Calculated Young's modulus, bulk modulus and mean nearest-neighbour distance of crystals that contain oxygen

The table below gives the Young's modulus, bulk modulus and mean nearest-neighbour distance of 9 crystals that contain oxygen, all calculated with PET-OMat-S in UPET. Such calculations leave open whether each of these crystals can be made, and some of them exist only on paper.

```
crystal     structure  Young's modulus (GPa)  bulk modulus (GPa)  mean nearest-neighbour distance (Å)
LiFeAsO4          I-4                  43.02               51.67                                 1.82
Zn2CdHgO4        P3m1                  69.45               98.05                                 2.05
Li3Fe3PdO8       R-3m                 130.06              100.31                                 2.07
Y3TiO6          P-62m                  83.43              105.82                                 2.07
CdCo2O3          P3m1                  67.89              112.32                                 2.01
Mg3ZnO4         P-43m                 128.34              116.72                                 2.00
Ba2TaInO6      P4/mmm                 196.21              133.41                                 2.20
ScIn3O6            R3                 167.04              154.42                                 2.13
MnCoSn2O6          R3                 185.94              157.69                                 2.08
```

Crystals with a larger mean nearest-neighbour distance tend to have a higher Young's modulus as well, although the relation is not strict. One exception is Zn2CdHgO4: its mean nearest-neighbour distance of 2.05 Å is larger than the 2.00 Å of Mg3ZnO4, but its Young's modulus, 69.45 GPa, is lower than that of Mg3ZnO4, 128.34 GPa. The mean nearest-neighbour distance is largest for Ba2TaInO6 and smallest for LiFeAsO4, the two values being 2.20 Å and 1.82 Å.